Exercise: comparing volume per atom, elastic constant C44 and elastic constant C11 across crystals of space group P4/nmm

The table below lists the volume per atom, elastic constant C44 and elastic constant C11 of 6 crystals of space group P4/nmm, all calculated with PBEsol in the unnamed code.

```
crystal,volume per atom (Å³),C44 (GPa),C11 (GPa)
ThBiTe,30.1,28,105.1
ThSbTe,28.9,35,112.4
ThAsTe,26.4,44,128.3
NaMgP,21.1,17,87.0
RuSiGe,15.0,60,265.6
TaNbC2,11.0,176,610.9
```

Reading down the elastic constant C11 column, TaNbC2 has the highest value at 610.9 GPa, and NaMgP has the lowest at 87.0 GPa. You can check that ordering the rows by elastic constant C44 gives the very same sequence as ordering them by elastic constant C11.